The table below lists the volume per atom, transverse speed of sound and Poisson's ratio of 10 crystals that contain oxygen, all calculated with PBEsol in VASP.

```
crystal	structure	volume per atom (Å³)	transverse speed of sound (km/s)	Poisson's ratio
ZnSO4	F-43m	19.7	2.0	0.4440
Cs2CuAgO2	C2/m	27.3	1.1	0.3771
GaIn2Cu3O6	P-3m1	12.8	2.5	0.3699
LuGaIn2O6	P-6m2	12.8	2.7	0.3478
MgAl4CdO8	F-43m	10.1	4.3	0.3121
Ba3CdO4	Pm-3m	19.0	2.4	0.3063
MgCdGeSnO6	R3	11.0	3.7	0.2900
ReO3	ReO3 type	13.4	4.2	0.2852
Be4Te3O	P-43m	17.3	3.0	0.2520
Sr2MnO3	Immm	14.3	3.5	0.2324
```

Crystals with a higher transverse speed of sound mostly have a smaller volume per atom, though not in every case. Sr2MnO3 doesn't fit that tendency. Its transverse speed of sound is higher than that of GaIn2Cu3O6 (3.5 km/s against 2.5 km/s), yet its volume per atom is larger (14.3 Å³ against 12.8 Å³). Of all the crystals listed, Cs2CuAgO2 has the largest volume per atom and MgAl4CdO8 the smallest volume per atom: 27.3 Å³ and 10.1 Å³, respectively.